For 14 crystals that contain hafnium I ran PBE calculations in VASP to get the minimum direct gap and volume per atom. The values are in the table. I expect the PBE volumes to be slightly too large and the densities slightly too low.

| crystal | minimum direct gap (eV) | volume per atom (Å³) |
|---|---|---|
| ZrHf2TiO8 (C222) | 2.955 | 13.646 |
| HfSiO4 (Pc) | 4.179 | 9.942 |
| HfSi5N8 (Pm) | 2.995 | 11.625 |
| Zr3HfSe8 (Pmm2) | 0.459 | 24.176 |
| HfCd4SnO8 (P2/m) | 0.865 | 13.361 |
| HfSiGe2O8 (P3) | 3.591 | 19.920 |
| ZrHf2O6 (P-3m1) | 3.670 | 10.974 |
| HfSi2GeO8 (R3m) | 3.826 | 21.183 |
| HfSn3O8 (R-3) | 1.820 | 11.559 |
| ZrHfPb2O6 (P4/mmm) | 2.356 | 14.502 |
| BaSrHfTiO6 (Pmm2) | 2.542 | 13.684 |
| ZrHf2O6 (C222) | 4.613 | 25.127 |
| HfTiSn2O6 (Fm-3m) | 1.821 | 13.158 |
| HfSiSnO6 (P2) | 3.376 | 20.395 |

There is no clear trend linking the minimum direct gap to the volume per atom across these rows. The volume per atom runs from 9.942 Å³ for HfSiO4 up to 25.127 Å³ for ZrHf2O6 (C222).